Recorded below are the density of states near the Fermi level and defect formation energy of 11 point defects in crystals that contain aluminium. Every value was calculated with PBEsol using VASP.

| crystal | crystal structure | defect | DOS within 0.4 eV of the Fermi level (states/eV per atom) | defect formation energy (eV) |
|---|---|---|---|---|
| Al6Cu5Rh | Pmmm | Rh-on-Cu antisite (next to 8 Al, 5 Cu and 1 Rh), cell of 24 atoms | 0.25 | -1.949 |
| Al | hcp | N interstitial, cell of 37 atoms | 0.39 | -1.171 |
| AlPd | CsCl type | Pd vacancy, cell of 31 atoms | 0.33 | 0.049 |
| Mg2AlIn | P2/m | Al-on-Mg antisite (next to 4 Al, 2 In and 6 Mg), cell of 32 atoms | 0.40 | 0.258 |
| Al7Cu | C2/m | Cu vacancy, cell of 31 atoms | 0.38 | 0.737 |
| Al3Cu2Ir | Cmmm | Cu-on-Al antisite (8-fold site), cell of 24 atoms | 0.25 | 0.738 |
| Ti2Al5 | R-3m | Al vacancy (site 3 of 3), cell of 27 atoms | 0.69 | 0.802 |
| Al5Cu | Cmmm | Al vacancy (site 3 of 3), cell of 35 atoms | 0.40 | 0.810 |
| Nb3Al5 | Pmmm | Al vacancy (site 2 of 4), cell of 31 atoms | 0.50 | 1.104 |
| Ti2TaAl5 | P4/mmm | Al vacancy (next to 8 Al and 4 Ti), cell of 31 atoms | 0.60 | 2.151 |
| TiNbAl2Ru4 | R-3m | Ru-on-Al antisite, cell of 32 atoms | 0.42 | 2.501 |

Sorting the table by defect formation energy shows the density of states near the Fermi level increasing for the most part. An exception is the Cu-on-Al antisite in Al3Cu2Ir: its defect formation energy is higher than that of the N interstitial in Al (0.738 eV against -1.171 eV), yet its density of states near the Fermi level is lower (0.25 states/eV per atom against 0.39 states/eV per atom). The Ru-on-Al antisite in TiNbAl2Ru4 and the Al vacancy in Ti2Al5 likewise depart from the tendency. With 2.501 eV against 0.802 eV, the Ru-on-Al antisite in TiNbAl2Ru4 has the higher defect formation energy, but its density of states near the Fermi level (0.42 states/eV per atom) is lower than that of the Al vacancy in Ti2Al5 (0.69 states/eV per atom). The Al vacancy in Ti2Al5 and the Al vacancy in Al5Cu are close in defect formation energy, at 0.802 eV and 0.810 eV, yet distinctly apart in density of states near the Fermi level, at 0.69 states/eV per atom and 0.40 states/eV per atom. The 3 crystals that contain titanium have a mean defect formation energy of 1.818 eV, the remainder one of 0.072 eV. The defect formation energy ranges from -1.949 eV for the Rh-on-Cu antisite in Al6Cu5Rh to 2.501 eV for the Ru-on-Al antisite in TiNbAl2Ru4.